### Crystals of space group I4/m that contain carbon and their elastic constant C44 and lattice parameter c

The table below lists the elastic constant C44 and lattice parameter c of 7 crystals of space group I4/m that contain carbon. All values were calculated with PET-OMat-S in UPET.

```
crystal,C44 (GPa),c (Å)
Hf5CN4,125.25,4.554
Nb5CN4,88.72,4.431
Nb4C5,121.71,4.421
Hf5P4C,57.93,5.137
V5CN4,139.08,4.102
ThAl4C4,77.89,3.330
Nb4CN4,105.59,4.284
```

The values in the table gave no indication that the elastic constant C44 depended on the lattice parameter c in a systematic way. Among these crystals, Hf5P4C had the lowest elastic constant C44 (57.93 GPa) and V5CN4 the highest (139.08 GPa).